Below are 8 point defects in crystals that contain aluminium. For each, the table gives change in volume per atom, distance to the site's neighbours, substitution energy and density of states near the Fermi level, calculated with r2SCAN in the unnamed plane-wave code.

| crystal | crystal structure | defect | change in volume (%) | mean distance to neighbours (Å) | substitution energy (eV) | DOS within 0.4 eV of the Fermi level (states/eV per atom) |
|---|---|---|---|---|---|---|
| Al2Pt | antifluorite | Fe-doped, cell of 48 atoms | -0.34 | 2.51 | 3.21 | 0.388 |
| MnAl12 | Im-3 | Ga-doped, cell of 26 atoms | -0.04 | 2.77 | 0.10 | 0.285 |
| Al5Mo | P6_322 | Ge-doped, cell of 36 atoms | 0.02 | 2.78 | 0.65 | 0.193 |
| Ti3AlC | Pm-3m | Cd-doped, cell of 35 atoms | 0.52 | 3.00 | 0.57 | 0.622 |
| Ti2AlN | P6_3/mmc | F-doped, cell of 32 atoms | 0.55 | 2.22 | 1.03 | 0.447 |
| V2AlC | P6_3/mmc | B-doped, cell of 32 atoms | 0.58 | 2.05 | 0.82 | 0.522 |
| Al | I4/mmm | Mg-doped, cell of 36 atoms | 0.93 | 2.86 | 0.15 | 0.350 |
| MgAlAu2 | P6_3/mmc | Sn-doped, cell of 32 atoms | 1.62 | 2.77 | 1.01 | 0.208 |

Of all the crystals here, Sn-doped MgAlAu2 has the largest change in volume per atom. Its value is 1.62 %. The smallest change in volume per atom is that of Fe-doped Al2Pt, -0.34 %. No clear link between change in volume per atom and distance to the site's neighbours appears here. Two points about the defects. They are neutral, and their energies assume atoms are exchanged with the pure elements.